Mean nearest-neighbour distance, density and density of states near the Fermi level in crystals of space group Cm

Here we compare mean nearest-neighbour distance, density and density of states near the Fermi level for 12 crystals of space group Cm. The values come from calculations with PBEsol, run in VASP. Mean atomic mass needs no calculation. The formula alone gives it.

| crystal | mean nearest-neighbour distance (Å) | mean atomic mass (u) | density (g/cm³) | DOS within 0.2 eV of the Fermi level (states/eV per atom) |
|---|---|---|---|---|
| Cs4Sb3Cl3 | 3.14 | 100.33 | 3.620 | 1.06 |
| MnCo2NiB2 | 2.09 | 42.19 | 8.220 | 1.00 |
| Al4Co3 | 2.38 | 40.68 | 5.328 | 0.63 |
| Ta2V3CN4 | 2.08 | 58.28 | 10.204 | 0.46 |
| GaAgTeSe | 2.66 | 96.04 | 7.218 | 0.41 |
| TaNbN | 2.14 | 95.95 | 12.120 | 0.36 |
| In4Ag5Sn | 2.86 | 111.73 | 8.912 | 0.33 |
| Al3NiAg3 | 2.55 | 66.18 | 7.389 | 0.24 |
| Al5Cu4Au | 2.46 | 58.61 | 6.780 | 0.22 |
| Ga3Sb2AsN2 | 2.15 | 69.45 | 6.261 | 0.21 |
| In4Sb3N | 2.49 | 104.82 | 6.062 | 0.21 |
| AlIn2Sb2P5 | 2.50 | 65.50 | 4.426 | 0.14 |

Mean atomic mass and density of states near the Fermi level do not follow each other in any clear way in this set. At the top of the range is Cs4Sb3Cl3, with the highest density of states near the Fermi level: 1.06 states/eV per atom. At the bottom is AlIn2Sb2P5, with 0.14 states/eV per atom.